# Calculated maximum shift of a host atom and outward shift of the neighbours of point defects in crystals that contain arsenic

Listed below are 12 point defects in crystals that contain arsenic with their maximum shift of a host atom and outward shift of the neighbours. These are calculated values, obtained with PET-OMat-S in UPET.

```
crystal	crystal structure	defect	max. shift of a host atom (Å)	mean outward shift of neighbours (Å)
Ga4As3P	Pmm2	As vacancy (site 2 of 2), cell of 31 atoms	0.5	-0.09
Al6SbAs5	P3m1	As vacancy (site 2 of 5), cell of 35 atoms	0.8	-0.32
Al3In2SbAs4	Cm	Al vacancy (site 1 of 3), cell of 29 atoms	2.2	-0.50
In6SbAs2P3	P-4m2	In vacancy (site 3 of 3), cell of 23 atoms	0.2	-0.17
Al4SbAsP2	P-42m	Al vacancy, cell of 31 atoms	0.9	-0.30
In2Pt10AsP	Pmmm	P-on-In antisite, cell of 28 atoms	0.1	-0.03
AlIn4As2P3	R3m	P vacancy (next to 4 In), cell of 29 atoms	0.4	-0.21
AlGaSbAs	R3m	Ga-on-Sb antisite, cell of 28 atoms	0.2	-0.12
Ga2AsP	R3m	As-on-Ga antisite (next to 3 As and 1 P), cell of 28 atoms	0.2	0.12
AlGa5As6	Pm	Ga vacancy (site 1 of 5), cell of 23 atoms	0.3	-0.13
GaIn2Sb2As	Pmn2_1	In-on-Ga antisite, cell of 24 atoms	0.1	0.13
CeZnAgAs2	P3m1	Ce vacancy, cell of 29 atoms	0.1	-0.01
```

There is a general tendency for the outward shift of the neighbours to be smaller where the maximum shift of a host atom is larger. For the As vacancy in Ga4As3P and the In vacancy in In6SbAs2P3 the tendency is reversed. The maximum shift of a host atom is 0.5 Å for the As vacancy in Ga4As3P and 0.2 Å for the In vacancy in In6SbAs2P3, while the outward shift of the neighbours is −0.09 Å and −0.17 Å, so that the outward shift of the neighbours of the As vacancy in Ga4As3P is larger despite its larger maximum shift of a host atom.